Calculations with LDA in VASP 6.6.1 provided the mean nearest-neighbour distance and density of 9 crystals of space group P1 that contain selenium, which are listed in the table below. The mean atomic mass follows from the chemical formula, so it does not depend on the calculations.

```
crystal        mean atomic mass (u)  mean nearest-neighbour distance (Å)  density (g/cm³)
Li4TeSeO6                      27.5                                1.843            4.047
Mg5Zn3Te2Se6                   65.4                                2.485            4.261
Bi2Sb2Te5Se                   137.8                                2.967            7.354
Mg3ZnTeSe3                     62.9                                2.503            4.011
AlInCu2SeS3                    55.5                                2.293            4.696
Ba4Se3S5                       78.9                                2.527            4.564
Bi4Sb4Te10SeS                 135.5                                2.938            7.276
Mg3Zn5Te2Se6                   70.6                                2.468            4.789
AlTlCu2SeS3                    66.7                                2.301            5.517
```

The highest density in the table belongs to Bi2Sb2Te5Se (7.354 g/cm³), the lowest to Mg3ZnTeSe3 (4.011 g/cm³). In general, a higher mean atomic mass goes with a higher density, although the trend is not strict. The trend does not hold for Mg5Zn3Te2Se6 and AlInCu2SeS3. Although the mean atomic mass of Mg5Zn3Te2Se6 is higher, at 65.4 u compared with 55.5 u, its density is lower: 4.261 g/cm³ against 4.696 g/cm³. The lower density of Mg5Zn3Te2Se6 despite its heavier atoms follows from its volume per atom, 25.5 Å³ compared with 19.6 Å³ for AlInCu2SeS3. Ba4Se3S5 and AlTlCu2SeS3 form a further exception: the higher mean atomic mass belongs to Ba4Se3S5 (78.9 u compared with 66.7 u), yet its density is lower (4.564 g/cm³ compared with 5.517 g/cm³). Ba4Se3S5 is less dense than AlTlCu2SeS3 even though its atoms are heavier. The reason is that they occupy more room, 28.7 Å³ per atom against 20.1 Å³ for AlTlCu2SeS3. Of the crystals in the table, 3 contain zinc. Their mean density is 4.354 g/cm³, against 5.576 g/cm³ for the others. The calculations say nothing about whether these crystals can all be made. Some of them exist only on paper.